Calculated electron affinity, ionisation energy and minimum direct gap of sheets that contain tellurium

Each of the 13 sheets that contain tellurium below appears with its electron affinity, ionisation energy and minimum direct gap. The values come from calculations with LDA in PySCF. Before these calculations, the crystal structures had been relaxed with PBE+D3(BJ).

```
crystal                         form  electron affinity (eV)  ionisation energy (eV)  minimum direct gap (eV)
BiSbTeSe2                   2 layers                     5.0                   5.464                    0.539
Mo2TeS3                     2 layers                     4.9                   5.910                    1.301
BiSb3Te2Se4             single layer                     4.9                   5.656                    1.090
Bi4Te4SeS                   2 layers                     4.8                   5.377                    0.610
Bi3SbTe6                    3 layers                     4.7                   5.094                    0.376
Bi2Te2Se     turned 180°, Te over Te                     4.7                   5.375                    0.873
BiSb3Te4Se2                 2 layers                     4.7                   5.076                    0.474
Bi2Te3       turned 180°, Te over Te                     4.6                   5.288                    0.905
BiSbTe3                 single layer                     4.5                   5.326                    0.995
BiSb3Te6                single layer                     4.5                   5.285                    0.907
InTe                        3 layers                     4.2                   4.773                    0.697
MoTeSe                      4 layers                     3.9                   4.336                    1.332
WMoTe4                  single layer                     3.8                   4.924                    1.152
```

Crystals with a larger electron affinity tend to have a higher ionisation energy as well. One exception involves BiSb3Te4Se2 and BiSbTe3. Although BiSb3Te4Se2 has the larger electron affinity, with 4.7 eV against 4.5 eV, its ionisation energy of 5.076 eV is lower than that of BiSbTe3, 5.326 eV. Of the crystals in the table, 9 contain bismuth. Their mean electron affinity is 4.7 eV, against 4.2 eV for the remainder. At the top of the range in electron affinity stands BiSbTeSe2 with 5.0 eV. At the bottom stands WMoTe4 with 3.8 eV.